## Point defects in crystals that contain silver: maximum atomic spin moment and density of states near the Fermi level

For 6 point defects in crystals that contain silver, the table gives the maximum atomic spin moment and density of states near the Fermi level as calculated in the unnamed plane-wave code at the r2SCAN level. These calculations start from structures relaxed with PBE.

```
crystal,crystal structure,defect,max. spin moment of an atom (μB),DOS within 0.4 eV of the Fermi level (states/eV per atom)
Ti6AgAu,Fm-3m,"Ti vacancy, cell of 31 atoms",1.172,1.089
Mg6InAg,P4/mmm,"Mn-doped, cell of 32 atoms",4.205,0.388
NiAgO2,R-3m,25% Ge,1.223,0.295
NaSc2AgTe2Se2,P4/mmm,"Ni-doped, cell of 32 atoms",1.197,0.228
InAg3O2,R-3m,"Ni-doped, cell of 24 atoms",0.787,0.181
Ga4FeAgSe8,C2,"Fe interstitial, cell of 29 atoms",3.293,0.085
```

No clear trend links the maximum atomic spin moment to the density of states near the Fermi level across these crystals. The density of states near the Fermi level ranges from 0.085 states/eV per atom for the Fe interstitial in Ga4FeAgSe8 to 1.089 states/eV per atom for the Ti vacancy in Ti6AgAu.